**Calculated elastic constant C44 and transverse speed of sound for crystals that contain silver**

Calculations with PET-OMat-S in UPET 0.3.1 supplied the elastic constant C44 and transverse speed of sound shown for the 11 crystals that contain silver in this table.

```
crystal              C44 (GPa)  transverse speed of sound (km/s)
LiAg2 (CdI2 type)        16.14                               1.6
Cu4AgS4 (P-3m1)           9.27                               1.6
In3AgAs2Te2 (P-4m2)      24.19                               1.8
In4NiAg (P4/mmm)         27.38                               1.8
Fe3Ag (Cu3Au type)       68.62                               1.9
ZnCuAgSiTe4 (I-4)        26.76                               1.9
Co5Ag6Ir (P3m1)          29.17                               2.0
Al3Cu2Ag (P4/mmm)        14.32                               2.0
TiAl2Ag (I-4m2)          40.19                               2.7
AgRu3 (Cu3Au type)      124.28                               2.9
TiAlAg (P6_3/mmc)        44.26                               3.0
```

The elastic constant C44 ranges from 9.27 GPa for Cu4AgS4 to 124.28 GPa for AgRu3. Crystals with a higher elastic constant C44 tend to have a higher transverse speed of sound as well, though the trend is not strict. Not every pair follows it, however. For In4NiAg the elastic constant C44 is 27.38 GPa and for Al3Cu2Ag it is 14.32 GPa, so In4NiAg has the higher elastic constant C44, but its transverse speed of sound of 1.8 km/s is lower than the 2.0 km/s found for Al3Cu2Ag. Another departure from the trend appears with Fe3Ag and Co5Ag6Ir. Although the elastic constant C44 of Fe3Ag is higher (68.62 GPa compared with 29.17 GPa for Co5Ag6Ir), its transverse speed of sound (1.9 km/s) is lower than that of Co5Ag6Ir (2.0 km/s). Averaged over the 3 crystals that contain copper, the elastic constant C44 is 16.78 GPa, against 46.78 GPa for the rest.